Here are change in volume per atom and density of states near the Fermi level for 12 copper-doped crystals. Every value was calculated with PBE, using Quantum ESPRESSO.

| crystal | crystal structure | defect | change in volume (%) | DOS within 0.4 eV of the Fermi level (states/eV per atom) |
|---|---|---|---|---|
| Co | fcc | Cu-doped, cell of 27 atoms | 0.139 | 1.1 |
| FeNiSi4 | R-3m | Cu-doped, cell of 24 atoms | 1.358 | 0.3 |
| FeNiB2 | Amm2 | Cu-doped, cell of 24 atoms | 0.903 | 0.4 |
| RuMo | WC type | Cu-doped, cell of 36 atoms | -0.243 | 0.9 |
| NiSi2 | fluorite | Cu-doped, cell of 24 atoms | 1.700 | 0.3 |
| AlRh | CsCl type | Cu-doped, cell of 32 atoms | -0.273 | 0.2 |
| Pt | fcc | Cu-doped, cell of 27 atoms | -0.744 | 1.5 |
| LaRu2 | cubic Laves | Cu-doped, cell of 24 atoms | -0.406 | 1.3 |
| Ni7Pt | Fm-3m | Cu-doped, cell of 32 atoms | 0.228 | 1.5 |
| LaNiIrAs2 | P4/nmm | Cu-doped, cell of 30 atoms | 0.532 | 0.5 |
| Al2CoRu | Heusler | Cu-doped, cell of 32 atoms | -0.200 | 0.4 |
| MgAu | CsCl type | Cu-doped, cell of 32 atoms | -0.748 | 0.3 |

Cu-doped NiSi2 has the largest change in volume per atom here (1.700 %), and Cu-doped MgAu the smallest (-0.748 %). For these crystals, knowing the density of states near the Fermi level tells you little about the change in volume per atom. Averaged over the 5 crystals that contain nickel, the change in volume per atom is 0.944 %, compared with -0.354 % for the rest.